Table of crystals that contain tellurium with elastic constant C13, formation energy, elastic constant C44 and elastic constant C33

The table below lists the elastic constant C13, formation energy, elastic constant C44 and elastic constant C33 of 18 crystals that contain tellurium, all calculated with MACE-MPA-0 in MACE 0.3.16.

| crystal | structure | C13 (GPa) | formation energy (eV/atom) | C44 (GPa) | C33 (GPa) |
|---|---|---|---|---|---|
| Sc2TeO6 | R-3 | -10.4 | -2.5300 | 35.30 | 163.7 |
| CaTiTeO2 | P4/mmm | 8.3 | -1.9630 | 3.67 | 105.5 |
| K4TeSe | R-3m | 8.3 | -1.0709 | 8.15 | 24.2 |
| Sn2Pb2Te3Se | P4/mmm | 11.6 | -0.3794 | 11.70 | 97.2 |
| Al2TeS | P4/mmm | 14.0 | -0.2582 | 15.69 | 99.5 |
| LiGaTe2 | R3m | 15.6 | -0.5763 | 9.59 | 49.3 |
| BeTe | wurtzite | 25.8 | -0.3856 | 29.77 | 134.3 |
| Cd6TeSe2S3 | P3m1 | 29.1 | -0.5936 | 11.78 | 72.7 |
| GaAgHg2Te4 | I-42m | 29.9 | -0.2537 | 18.75 | 42.9 |
| Mg6TeSe3S2 | P3m1 | 32.0 | -1.2287 | 14.88 | 74.9 |
| Zn2Cd2TeS3 | P3m1 | 33.0 | -0.5895 | 12.55 | 94.2 |
| Zn5TeSeS3 | R3m | 33.8 | -0.6896 | 20.10 | 114.5 |
| MnCdTe2 | P-3m1 | 38.5 | -0.2168 | 10.87 | 70.2 |
| AlCu2AgTe4 | I-42m | 40.0 | -0.2079 | 14.55 | 53.9 |
| Zn2TeSe | R-3m | 40.4 | -0.3063 | 29.09 | 100.0 |
| CoPb2TeSe2 | P3m1 | 41.6 | -0.2498 | 19.21 | 52.0 |
| Zn2TeSe | P-6m2 | 45.7 | -0.2818 | 4.16 | 116.2 |
| Fe4Sb2TeSe | P-6m2 | 53.8 | 0.0322 | 48.17 | 137.5 |

In this set, Fe4Sb2TeSe has the highest formation energy, 0.0322 eV/atom, and Sc2TeO6 the lowest, -2.5300 eV/atom. There is a general tendency for the formation energy to be higher when the elastic constant C13 is higher, but it is a tendency, not a strict rule. Compare Zn5TeSeS3 with Al2TeS. Although Zn5TeSeS3 has the higher elastic constant C13, 33.8 GPa against 14.0 GPa, its formation energy of -0.6896 eV/atom is lower than that of Al2TeS, -0.2582 eV/atom. Another exception: Mg6TeSe3S2 has a higher elastic constant C13 than Sn2Pb2Te3Se (32.0 GPa against 11.6 GPa), but its formation energy is lower, -1.2287 eV/atom compared with -0.3794 eV/atom.